# Transverse speed of sound, formation energy and lattice parameter a of crystals with the cubic perovskite structure that contain fluorine

Listed here are 10 crystals with the cubic perovskite structure that contain fluorine together with their transverse speed of sound, formation energy and lattice parameter a, each obtained from a PBEsol calculation in Quantum ESPRESSO.

| crystal | transverse speed of sound (km/s) | formation energy (eV/atom) | a (Å) |
|---|---|---|---|
| LiZnF3 | 2.8 | -2.3234 | 3.9670 |
| KCdF3 | 2.3 | -2.3986 | 4.3913 |
| NaZnF3 | 2.9 | -2.4329 | 3.9937 |
| CsCdF3 | 2.1 | -2.4521 | 4.4668 |
| CsPbF3 | 1.7 | -2.5021 | 4.8068 |
| RbZnF3 | 2.8 | -2.5486 | 4.1043 |
| RbMnF3 | 2.6 | -2.5486 | 4.2067 |
| KZnF3 | 3.0 | -2.5616 | 4.0473 |
| KMnF3 | 2.9 | -2.5966 | 4.1603 |
| BaNaF3 | 2.6 | -3.2688 | 4.2070 |

On the whole, the lattice parameter a runs against the transverse speed of sound. Where the transverse speed of sound is higher, the lattice parameter a is usually smaller. Not every pair follows it, however. For KZnF3 the transverse speed of sound is 3.0 km/s and for LiZnF3 it is 2.8 km/s, so KZnF3 has the higher transverse speed of sound, but its lattice parameter a of 4.0473 Å is larger than the 3.9670 Å found for LiZnF3. No crystal here exceeds KZnF3 in transverse speed of sound, and none falls below CsPbF3, whose value of 1.7 km/s compares with 3.0 km/s for KZnF3.